**Overview of the volume per atom and formation energy of crystals that contain antimony**

I computed the volume per atom and formation energy of 11 crystals that contain antimony at the LDA level with SIESTA 5.4.2, and the table below summarizes the values. Note on the mean atomic mass: it follows from the formula and does not depend on the calculations.

```
crystal	structure	volume per atom (Å³)	mean atomic mass (u)	formation energy (eV/atom)
In3SbTe6	R3m	29.8	123.2	-0.2368
Al8Sb3As3P2	P3m1	24.2	54.2	-0.3386
GaSb	rock salt	23.0	95.7	0.0398
SiPbSbAs	R3m	32.0	108.0	0.1770
In5Sb4N	R3m	30.1	107.5	0.0915
Al5Ga2Sb2As5	R3m	24.1	63.7	-0.3647
ZnPbSbAs	I2_12_12_1	28.7	117.3	0.1178
Li3Sb	P4/mmm	17.4	35.6	-0.5088
AlSb	Pa-3	26.2	74.4	-0.0682
Ga3SbP2	I-4m2	22.4	65.5	-0.2455
TaSbI	P3m1	25.1	143.2	-0.1686
```

As a rule, though with some exceptions, I find a higher formation energy for crystals whose volume per atom is larger. This does not hold for In3SbTe6 and GaSb. Although the volume per atom of In3SbTe6 is larger (29.8 Å³ compared with 23.0 Å³), its formation energy of -0.2368 eV/atom is lower than the 0.0398 eV/atom of GaSb. Although their volumes per atom are almost equal, at 29.8 Å³ for In3SbTe6 and 30.1 Å³ for In5Sb4N, the formation energy differs clearly: -0.2368 eV/atom against 0.0915 eV/atom. SiPbSbAs has the largest volume per atom in the table, at 32.0 Å³, while the smallest volume per atom, 17.4 Å³, belongs to Li3Sb.